The effective hole mass, band gap and effective electron mass of crystals that contain hafnium

This table brings together 6 crystals that contain hafnium and reports their effective hole mass, band gap and effective electron mass, which we compute with PBEsol in Quantum ESPRESSO. The structures we use had previously been relaxed with a different method, PBE. The mean atomic mass does not come from the calculations but follows directly from the formula.

```
crystal,structure,hole mass (mₑ),band gap (eV),electron mass (mₑ),mean atomic mass (u)
HfTiSi2O8,I-4m2,2.2,2.509,3.324,34.21
CaSc2HfO6,R3,2.2,4.442,2.274,40.45
HfTiO4,P2_1/c,2.7,2.108,1.030,48.39
MgHfAl2O6,R32,0.8,3.769,0.465,35.28
Hf3Si3N8,P-6,3.3,2.188,0.416,52.27
HfSi2SnO8,I-4m2,2.3,2.554,0.409,40.11
```

HfTiO4 has the smallest band gap of the set and CaSc2HfO6 the largest, with 2.108 eV and 4.442 eV. The band gap and the effective hole mass mostly move in opposite directions in this table. Compare CaSc2HfO6 with MgHfAl2O6: the band gap of CaSc2HfO6, 4.442 eV, exceeds that of MgHfAl2O6, 3.769 eV, yet the effective hole mass of CaSc2HfO6, 2.2 mₑ, is larger than the 0.8 mₑ of MgHfAl2O6. Of the crystals in the table, 3 contain silicon. Their mean band gap is 2.417 eV, against 3.440 eV for the remainder.

The band gaps from PBEsol usually fall below the measured ones. Calculations like these do not establish that every crystal here can be made. Several exist only on paper.